# Calculated work function, density of states near the Fermi level, mean nearest-neighbour distance and surface energy for films with (010) faces

The work function, density of states near the Fermi level, mean nearest-neighbour distance and surface energy in this table come from PBE calculations in VASP and cover 12 films with (010) faces.

\begin{tabular}{lrrrrrr}
\hline
crystal & crystal structure & film & work function (eV) & DOS within 0.2 eV of the Fermi level (states/eV per atom) & mean nearest-neighbour distance (Å) & surface energy (J/m²) \\
\hline
Al2CuAg2(010) & Immm & 7.8 Å & 4.28 & 0.4 & 2.6482 & 1.1 \\
YbZrSi2(010) & Amm2 & 8.2 Å & 3.60 & 0.8 & 2.6365 & 1.5 \\
ZrSiGe(010) & Fdd2 & 11.4 Å & 3.53 & 0.5 & 2.6390 & 1.6 \\
Zr2NiPt(010) & P2\_1/m & 4.2 Å & 4.01 & 1.0 & 2.5107 & 1.7 \\
Ru2AsP(010) & Pmc2\_1 & 19.4 Å & 4.18 & 0.5 & 2.3046 & 1.9 \\
Mo2AsP(010) & Pmc2\_1 & 12.8 Å & 3.50 & 0.6 & 2.4390 & 2.1 \\
Fe3Co(010) & Cmmm & 6.0 Å & 4.80 & 0.9 & 2.4307 & 2.3 \\
TiW(010) & Cmmm & 11.4 Å & 4.58 & 1.5 & 2.7042 & 2.4 \\
RhRu3(010) & Pmmn & 4.3 Å & 5.06 & 1.7 & 2.5443 & 2.4 \\
TaW2Mo2(010) & Fmm2 & 6.8 Å & 4.77 & 1.0 & 2.7134 & 3.0 \\
Zr2CN(010) & C2/m & 4.9 Å & 3.18 & 0.4 & 2.2499 & 3.1 \\
WMo(010) & Cmmm & 6.7 Å & 4.76 & 0.9 & 2.6893 & 3.1 \\
\hline
\end{tabular}

As a rule, the larger the work function, the higher the density of states near the Fermi level, although the trend is not strict. Al2CuAg2(010) does not fit the trend. Compared with Mo2AsP(010), its work function is larger (4.28 eV against 3.50 eV), while its density of states near the Fermi level is lower (0.4 states/eV per atom against 0.6 states/eV per atom).